**Crystals of space group Pmn2_1: calculated volume per atom and density**

The table below lists the volume per atom and density of 12 crystals of space group Pmn2_1, calculated with rev-vdW-DF2 in VASP. The mean atomic mass is derived from the formula alone and is included for reference.

\begin{tabular}{lrrr}
\hline
crystal & mean atomic mass (u) & volume per atom (Å³) & density (g/cm³) \\
\hline
HgSnTeSe & 131.47 & 29.5 & 7.407 \\
GeSnTeSe & 99.48 & 27.8 & 5.947 \\
GeSnPI & 87.30 & 27.7 & 5.230 \\
MgSnTeS & 75.67 & 26.9 & 4.676 \\
GeSnSe2 & 87.32 & 25.4 & 5.703 \\
GePbSeS & 97.72 & 25.0 & 6.500 \\
GeSnSeS & 75.59 & 24.0 & 5.236 \\
ReWTe2S2 & 114.89 & 21.6 & 8.819 \\
GeO & 44.31 & 16.1 & 4.584 \\
CdSnO2 & 65.78 & 15.8 & 6.925 \\
NiCuPdSn & 86.84 & 14.4 & 10.040 \\
MgGeF4 & 28.82 & 11.9 & 4.038 \\
\hline
\end{tabular}

Crystals with a larger volume per atom generally have a higher mean atomic mass as well, although the trend is not without exceptions. The tendency does not hold for GeSnPI and ReWTe2S2. The volume per atom is 27.7 Å³ for GeSnPI and 21.6 Å³ for ReWTe2S2, while the mean atomic mass is 87.30 u and 114.89 u respectively, so the mean atomic mass of GeSnPI is lower. Another such case is MgSnTeS. Its volume per atom is larger than that of GePbSeS (26.9 Å³ and 25.0 Å³ respectively), yet its mean atomic mass is lower (75.67 u as opposed to 97.72 u). HgSnTeSe tops the table for volume per atom with 29.5 Å³, while MgGeF4 comes last with 11.9 Å³. Averaged over the 5 crystals that contain selenium, the volume per atom is 26.3 Å³. The remaining crystals average 19.2 Å³.